The table below lists the formation energy, minimum direct gap and effective hole mass of 10 crystals of two elements, as calculated with r2SCAN+D3(BJ) in VASP.

```
crystal           formation energy (eV/atom)  minimum direct gap (eV)  hole mass (mₑ)
GaTe (R3m)                             -0.42                      1.1            0.24
Mg3P2 (P-3m1)                          -0.80                      2.7            0.36
HgSe (Pnma)                            -0.20                      1.7            0.64
ZrI4 (P2/c)                            -1.36                      2.2            0.73
MgI2 (CdI2 type)                       -1.47                      4.5            0.76
TeI2 (rutile)                          -0.23                      1.0            0.85
HgO (Pnma)                             -0.41                      1.8            1.26
MgCl2 (R-3m)                           -2.21                      6.5            1.27
PBr2 (P-1)                             -0.53                      2.3            1.46
NbBr5 (I4/m)                           -1.13                      1.4            2.01
```

At the extremes of the table are MgCl2, whose minimum direct gap of 6.5 eV is the largest minimum direct gap listed, and TeI2, whose minimum direct gap of 1.0 eV is the smallest minimum direct gap. A larger minimum direct gap is, for the most part, accompanied by a lower formation energy. One departure concerns Mg3P2 and ZrI4. With a minimum direct gap of 2.7 eV, Mg3P2 exceeds ZrI4 (2.2 eV), while its formation energy, at -0.80 eV/atom, is higher than that of ZrI4, at -1.36 eV/atom.